# Computed formation energy, maximum zone-centre phonon frequency without LO shift and minimum direct gap in crystals of three elements

The table below lists the formation energy, maximum zone-centre phonon frequency without LO shift and minimum direct gap of 12 crystals of three elements, all calculated with PBE in VASP.

| crystal | structure | formation energy (eV/atom) | max. phonon at Γ, no LO shift (cm⁻¹) | minimum direct gap (eV) |
|---|---|---|---|---|
| Cs2BrF | R-3m | -2.2180 | 141 | 4.311 |
| Cd3Se2S | Imm2 | -0.6230 | 253 | 0.616 |
| Rb2TiCl6 | Fm-3m | -1.8478 | 316 | 2.188 |
| KBiO2 | R-3m | -1.3057 | 383 | 1.719 |
| Mg4CdS5 | R3m | -1.2579 | 395 | 2.253 |
| NaYO2 | R-3m | -2.8228 | 467 | 4.266 |
| RbBiO2 | C2/c | -1.3611 | 523 | 2.158 |
| LaY4N5 | R-3m | -1.6245 | 530 | 0.448 |
| SrZrO3 | R3m | -3.2766 | 544 | 3.834 |
| ScInN2 | P4/nmm | -0.7716 | 571 | 0.629 |
| HfSiO4 | I4_1md | -2.9230 | 864 | 3.239 |
| Si5GeN8 | Pm | -0.9119 | 1017 | 4.075 |

Within this table, the formation energy and the maximum zone-centre phonon frequency without LO shift show no clear relation to each other.